**Elastic constant C12, elastic constant C44 and elastic constant C33 of crystals of three elements**

For 13 crystals of three elements I calculated elastic constant C12, elastic constant C44 and elastic constant C33 with PET-OMat-S. The runs were done in UPET, and the results are in the table.

| crystal | C12 (GPa) | C44 (GPa) | C33 (GPa) |
|---|---|---|---|
| CaMgSn2 (P4/mmm) | 26.67 | 17.5 | 67 |
| SrLiAs (P-6m2) | 21.09 | 16.1 | 79 |
| TeSeO2 (P4/mmm) | -7.06 | 12.5 | 88 |
| CuPdGe4 (R-3m) | 86.05 | 7.9 | 99 |
| Ga5Sb2P3 (R3m) | 31.92 | 30.8 | 117 |
| NiPtGe (P6_3/mmc) | 299.25 | 17.4 | 209 |
| NiCu3Ru (I4mm) | 136.57 | 94.5 | 209 |
| Y2GaN3 (I4/mmm) | 43.88 | 101.6 | 265 |
| CrFe3O6 (R3) | 146.04 | 91.6 | 281 |
| Co3PdPt3 (R3) | 129.81 | 57.1 | 301 |
| Zr3W2Si3 (P6_3/mcm) | 132.14 | 65.8 | 384 |
| Pt2WMo5 (P-4m2) | 176.24 | 54.7 | 418 |
| Si3GeC4 (P3m1) | 95.34 | 147.2 | 496 |

Sorting by elastic constant C12 roughly sorts by elastic constant C33 as well, with a higher elastic constant C12 usually meaning a higher elastic constant C33. Compare NiPtGe with Si3GeC4: elastic constant C12 299.25 GPa against 95.34 GPa, so NiPtGe has the higher elastic constant C12. Its elastic constant C33, 209 GPa, is still lower than the 496 GPa of Si3GeC4. Of all entries, NiPtGe has the highest elastic constant C12, at 299.25 GPa. TeSeO2 has the lowest, at -7.06 GPa. Splitting the table, the 3 crystals that contain platinum average 201.77 GPa in elastic constant C12, against 71.26 GPa for all others.